The following density and mean nearest-neighbour distance of 10 crystals of space group Pmm2 were calculated with VASP at the PBEsol level. Unlike the other columns, the mean atomic mass follows directly from the formula.

<table>
<tr><th>crystal</th><th>density (g/cm³)</th><th>mean nearest-neighbour distance (Å)</th><th>mean atomic mass (u)</th></tr>
<tr><td>CsLuScAsC</td><td>4.9</td><td>2.599</td><td>88</td></tr>
<tr><td>Cu4Ag3Pt</td><td>11.6</td><td>2.616</td><td>97</td></tr>
<tr><td>CoNi2Cu6Pt3</td><td>13.0</td><td>2.539</td><td>95</td></tr>
<tr><td>CrMo7N8</td><td>9.0</td><td>2.115</td><td>52</td></tr>
<tr><td>KScTi2O6</td><td>3.7</td><td>1.947</td><td>28</td></tr>
<tr><td>MnCuAs</td><td>7.8</td><td>2.442</td><td>64</td></tr>
<tr><td>TaGeSn2O8</td><td>7.7</td><td>1.989</td><td>52</td></tr>
<tr><td>ZrTiMo2N4</td><td>7.9</td><td>2.137</td><td>48</td></tr>
<tr><td>HfPbSO2</td><td>8.8</td><td>2.313</td><td>90</td></tr>
<tr><td>Ga5Cd3</td><td>7.4</td><td>2.955</td><td>86</td></tr>
</table>

The mean atomic mass tends to follow the mean nearest-neighbour distance: a larger mean nearest-neighbour distance usually comes with a higher mean atomic mass. Compare Ga5Cd3 with CoNi2Cu6Pt3: the mean nearest-neighbour distance is 2.955 Å against 2.539 Å, while the mean atomic mass is 86 u against 95 u, so the mean atomic mass of Ga5Cd3 is lower despite its larger mean nearest-neighbour distance. The mean nearest-neighbour distances span 1.947 Å (KScTi2O6) to 2.955 Å (Ga5Cd3).